### Calculated formation energy, maximum atomic spin moment and volume per atom for crystals of space group I4/mcm

For 9 crystals of space group I4/mcm, we compute the formation energy, maximum atomic spin moment and volume per atom with r2SCAN, using VASP 6.6.1, and collect the results in the table below. The formula of each crystal fixes its mean atomic mass, so this column is not a result of the calculations.

```
crystal   formation energy (eV/atom)  max. spin moment of an atom (μB)  mean atomic mass (u)  volume per atom (Å³)
VCdO3                          -2.08                               1.0                    42                  10.6
RuPbO3                         -1.17                               1.3                    71                  12.4
CaRuO3                         -2.06                               1.4                    38                  11.5
FeSn2                           0.14                               2.5                    98                  19.4
Cs3CoBr5                       -1.74                               2.5                    95                  39.5
MnCdO3                         -1.67                               2.8                    43                  10.3
FePb2                           0.27                               3.0                   157                  22.9
Cs3MnBr5                       -1.92                               4.4                    95                  40.3
EuTiO3                         -3.51                               6.4                    50                  11.8
```

The volume per atom and the mean atomic mass mostly rise together: a larger volume per atom usually comes with a higher mean atomic mass. Compared with MnCdO3, CaRuO3 goes against the trend. It has a larger volume per atom, 11.5 Å³ instead of 10.3 Å³, and still its mean atomic mass of 38 u is lower than the 43 u of MnCdO3. Of all the crystals here, Cs3MnBr5 shows the largest volume per atom, at 40.3 Å³, while MnCdO3 shows the smallest volume per atom, at 10.3 Å³.